# Calculated density of states near the Fermi level and maximum shift of a host atom for point defects in crystals that contain mercury

We calculated the density of states near the Fermi level and maximum shift of a host atom of 10 point defects in crystals that contain mercury with PBE, using VASP, and collected the results in the table below.

| crystal | crystal structure | defect | DOS within 0.4 eV of the Fermi level (states/eV per atom) | max. shift of a host atom (Å) |
|---|---|---|---|---|
| Zr4CuHg | P4/mmm | Cu-on-Hg antisite, cell of 24 atoms | 0.85 | 0.1 |
| InHg | R-3m | Hg vacancy, cell of 31 atoms | 0.44 | 0.2 |
| HgPd | P4/mmm | Pd-on-Hg antisite, cell of 32 atoms | 0.31 | 0.1 |
| Mg6HgSn | P4/mmm | Hg vacancy, cell of 31 atoms | 0.39 | 0.1 |
| TaHgO3 | cubic perovskite | O vacancy, cell of 39 atoms | 0.25 | 0.5 |
| Hg2PBr | R3m | Hg vacancy (3-fold site), cell of 27 atoms | 0.20 | 0.9 |
| MgHg2N2 | P-3m1 | Hg vacancy, cell of 34 atoms | 0.51 | 0.2 |
| MgHg2 | I4/mmm | H interstitial, cell of 28 atoms | 0.32 | 0.3 |
| Hg | P6/mmm | Hg interstitial, cell of 28 atoms | 0.20 | 0.6 |
| Hg2AsI | R3m | Hg-on-I antisite, cell of 28 atoms | 0.21 | 0.3 |

The density of states near the Fermi level tended to fall as the maximum shift of a host atom rose. The tendency did not hold for the Hg vacancy in InHg compared with the Pd-on-Hg antisite in HgPd: with a larger maximum shift of a host atom (0.2 Å against 0.1 Å), the Hg vacancy in InHg had a higher density of states near the Fermi level, 0.44 states/eV per atom against 0.31 states/eV per atom.